## Crystals that contain yttrium and their calculated mean nearest-neighbour distance and band gap

We calculated the mean nearest-neighbour distance and band gap of 10 crystals that contain yttrium with rSCAN as implemented in GPAW, and the table that follows reports the values obtained. The column giving the mean atomic mass is determined by the formula of each crystal rather than by the calculations.

| crystal | structure | mean nearest-neighbour distance (Å) | mean atomic mass (u) | band gap (eV) |
|---|---|---|---|---|
| YIn3 | Cu3Au type | 3.257 | 108.34 | 0.00 |
| YAu | CsCl type | 3.107 | 142.94 | 0.00 |
| YZn | CsCl type | 3.084 | 77.14 | 0.00 |
| YCu | CsCl type | 2.997 | 76.23 | 0.00 |
| YInCu2 | Heusler | 2.855 | 82.70 | 0.00 |
| YGa2 | P6/mmm | 2.668 | 76.12 | 0.00 |
| LuYN2 | P-3m1 | 2.402 | 72.97 | 0.38 |
| LuYF6 | Fm-3m | 2.141 | 47.23 | 6.96 |
| LuYSi2O7 | C2 | 1.740 | 39.28 | 5.37 |
| YScSi2O7 | C2 | 1.728 | 27.46 | 5.32 |

The mean nearest-neighbour distance spans a range from 1.728 Å for YScSi2O7 up to 3.257 Å for YIn3. Crystals with a higher mean atomic mass tend to have a larger mean nearest-neighbour distance as well, although the trend is not strict. An exception to the trend appears when YAu is compared with YIn3. The mean atomic mass of YAu, 142.94 u, is higher than that of YIn3, 108.34 u, and still its mean nearest-neighbour distance is smaller, 3.107 Å against 3.257 Å.